# Calculated mean nearest-neighbour distance and band gap of crystals that contain lutetium

The table below listed the mean nearest-neighbour distance and band gap of 8 crystals that contain lutetium, all calculated with PBE in VASP. It should be kept in mind that calculations like these do not show whether all of these crystals can be made. Some exist only on paper.

| crystal | structure | mean nearest-neighbour distance (Å) | band gap (eV) |
|---|---|---|---|
| Lu2ScAlO6 | R3 | 2.02 | 4.7 |
| LuTaO4 | P2_1/c | 2.00 | 3.8 |
| LuV2BiO8 | I-4 | 1.85 | 2.3 |
| LuYIn2O6 | I-42m | 2.15 | 1.8 |
| KLuSn2O6 | Amm2 | 2.14 | 1.0 |
| LuCuPF | R3m | 2.31 | 0.2 |
| LuAu2 | I4/mmm | 2.97 | 0.0 |
| LuYBiSb | R3m | 3.08 | 0.0 |

- Reading down the column, we found the largest mean nearest-neighbour distance for LuYBiSb (3.08 Å) and the smallest mean nearest-neighbour distance for LuV2BiO8 (1.85 Å).
- Crystals with a larger band gap mostly had a smaller mean nearest-neighbour distance, though the tendency was not strict.
- For Lu2ScAlO6 compared with LuV2BiO8, the tendency was reversed. The band gap was 4.7 eV against 2.3 eV, while the mean nearest-neighbour distance was 2.02 Å against 1.85 Å, so Lu2ScAlO6 had the larger band gap and still the larger mean nearest-neighbour distance.